For 9 crystals of space group P-4m2, I calculated the mean nearest-neighbour distance, density, maximum zone-centre phonon frequency without LO shift and formation energy with PET-OMat-S in UPET, and the results are in the table below.

\begin{tabular}{lrrrr}
\hline
crystal & mean nearest-neighbour distance (Å) & density (g/cm³) & max. phonon at Γ, no LO shift (cm⁻¹) & formation energy (eV/atom) \\
\hline
FeNi3Pd3Pt & 2.59 & 11.61 & 251.44 & -0.048 \\
Mn4Co2SiSn & 2.48 & 8.19 & 326.88 & -0.169 \\
Ca3LaPb8 & 3.18 & 7.65 & 125.00 & -0.223 \\
MnAl2ReSi2 & 2.48 & 6.40 & 443.65 & -0.242 \\
Ti3NbCo8 & 2.48 & 7.94 & 361.02 & -0.273 \\
InCuTe2 & 2.67 & 5.77 & 168.80 & -0.282 \\
TiTlCuN2 & 2.20 & 6.80 & 493.72 & -0.322 \\
Sr3Zr3In2N2 & 2.56 & 5.74 & 501.37 & -0.542 \\
Hf2CoPt3Si4 & 2.46 & 12.06 & 544.46 & -0.749 \\
\hline
\end{tabular}

Of all the crystals here, FeNi3Pd3Pt has the highest formation energy (−0.048 eV/atom) and Hf2CoPt3Si4 the lowest (−0.749 eV/atom). Crystals with a higher formation energy mostly have a lower maximum zone-centre phonon frequency without LO shift, though not in every case. Against this, FeNi3Pd3Pt has a higher formation energy than Ca3LaPb8 (−0.048 eV/atom against −0.223 eV/atom), while its maximum zone-centre phonon frequency without LO shift is higher: 251.44 cm⁻¹ against 125.00 cm⁻¹.